For 10 crystals of space group P4/mmm, the shear modulus, elastic constant C13, Debye temperature and density were calculated with PBE in VASP. The values are collected in the following table. Volumes from PBE usually exceed measured ones slightly, which makes the densities slightly too low.

| crystal | shear modulus (GPa) | C13 (GPa) | elastic Debye temperature (K) | density (g/cm³) |
|---|---|---|---|---|
| NaLaAsI | 22 | 11 | 224.97 | 4.8 |
| Li5InP | 17 | 18 | 336.39 | 2.4 |
| BaSn2PbO6 | 83 | 82 | 441.60 | 7.8 |
| Al2NiCu | 62 | 120 | 468.15 | 5.8 |
| CoRu2W | 161 | 240 | 477.43 | 13.7 |
| LaLuGa2O6 | 89 | 111 | 493.24 | 7.9 |
| Ba2ZrHfO6 | 97 | 81 | 494.02 | 7.1 |
| InAlN2 | 127 | 140 | 659.77 | 6.4 |
| Sc2PN | 91 | 56 | 660.51 | 3.7 |
| TiNbB2 | 124 | 75 | 677.63 | 5.6 |

The table shows a tendency for the elastic constant C13 to be higher in crystals whose density is higher. The comparison of BaSn2PbO6 with Al2NiCu departs from the trend: the density is 7.8 g/cm³ for BaSn2PbO6 and 5.8 g/cm³ for Al2NiCu, but the elastic constant C13 is 82 GPa and 120 GPa, so BaSn2PbO6 has the lower value. A further exception is LaLuGa2O6 against InAlN2: its density is higher (7.9 g/cm³ against 6.4 g/cm³), yet its elastic constant C13 is lower (111 GPa against 140 GPa). The density ranges from 2.4 g/cm³ for Li5InP to 13.7 g/cm³ for CoRu2W.